The formation energy and lattice parameter a of crystals of space group P4/nmm

The table below lists the calculated formation energy and lattice parameter a of 10 crystals of space group P4/nmm. All values were obtained with r2SCAN+D3(BJ) in GPAW.

| crystal | formation energy (eV/atom) | a (Å) |
|---|---|---|
| SnO | -1.39 | 3.788 |
| KCuTe | -0.63 | 4.544 |
| BiClO | -1.47 | 3.887 |
| KNaTe | -1.22 | 4.978 |
| SrBiS2F | -2.07 | 4.026 |
| ZnSe | -0.64 | 4.063 |
| SrPbBr4 | -1.77 | 5.697 |
| KLiTe | -1.28 | 4.788 |
| CuSe | -0.10 | 3.745 |
| SrSbSe2F | -1.91 | 4.077 |

Among these crystals, SrPbBr4 has the largest lattice parameter a, at 5.697 Å, and CuSe the smallest, at 3.745 Å. Knowing the formation energy of one of these crystals says little about its lattice parameter a. Separating out the 3 crystals that contain potassium gives an average lattice parameter a of 4.770 Å for this group and 4.183 Å for all others.